For 7 crystals that contain cobalt, the table gives densities as calculated with RPBE in the unnamed plane-wave code. The mean atomic mass is not a result of the calculations but follows directly from the formula.

```json
[
  {"crystal": "CoCN", "structure": "R3m", "density (g/cm³)": 5.6, "mean atomic mass (u)": 28.3},
  {"crystal": "Mg3Co", "structure": "Fm-3m", "density (g/cm³)": 3.0, "mean atomic mass (u)": 33.0},
  {"crystal": "CoO", "structure": "rock salt", "density (g/cm³)": 6.3, "mean atomic mass (u)": 37.5},
  {"crystal": "AlCo3C", "structure": "Pm-3m", "density (g/cm³)": 6.8, "mean atomic mass (u)": 43.2},
  {"crystal": "TiCo", "structure": "CsCl type", "density (g/cm³)": 6.5, "mean atomic mass (u)": 53.4},
  {"crystal": "ScTl2Co3", "structure": "P6/mmm", "density (g/cm³)": 9.6, "mean atomic mass (u)": 105.1},
  {"crystal": "HfCo", "structure": "CsCl type", "density (g/cm³)": 12.0, "mean atomic mass (u)": 118.7}
]
```

The density and the mean atomic mass tend to rise together: a crystal whose density is higher usually has a higher mean atomic mass. Compare CoCN with Mg3Co: CoCN has the higher density, 5.6 g/cm³ against 3.0 g/cm³, and still its mean atomic mass (28.3 u) is lower than that of Mg3Co (33.0 u). In Mg3Co the atoms are heavier than in CoCN, yet Mg3Co is less dense. The larger volume per atom accounts for this: 18.14 Å³ for Mg3Co against 8.36 Å³ for CoCN, and density is mean atomic mass over volume per atom. Looking at the density alone, the range runs from 3.0 g/cm³ for Mg3Co to 12.0 g/cm³ for HfCo.